Crystals that contain sodium: band gaps

For 9 crystals that contain sodium, the band gaps given here were calculated with PW91, using GPAW 26.7.0. All structures used here were previously relaxed with PBE. No calculation enters the mean atomic mass, which is determined by the formula of each crystal.

\begin{tabular}{lrrr}
\hline
crystal & structure & mean atomic mass (u) & band gap (eV) \\
\hline
NaLuO2 & I4\_1/amd & 57.5 & 3.928 \\
Na2TaNbO6 & C2 & 41.6 & 3.862 \\
NaHO & P2\_1/m & 13.3 & 2.929 \\
Na4AgCl5 & Immm & 37.7 & 2.668 \\
NaAuF4 & I4/mcm & 49.3 & 2.055 \\
NaGaSe2 & I4/mcm & 62.7 & 1.602 \\
Na4SeS & Amm2 & 33.8 & 1.357 \\
NaCoO2 & R-3m & 28.5 & 0.931 \\
Ba6NaSc & P-6m2 & 111.5 & 0.000 \\
\hline
\end{tabular}

The values of the mean atomic mass and of the band gap appear largely unrelated in the present selection. Of the crystals listed, 4 contain oxygen. Their band gap averages 2.913 eV, while the remaining crystals average 1.536 eV. Among the crystals listed, NaLuO2 has the largest band gap, at 3.928 eV, and Ba6NaSc the smallest, at 0.000 eV.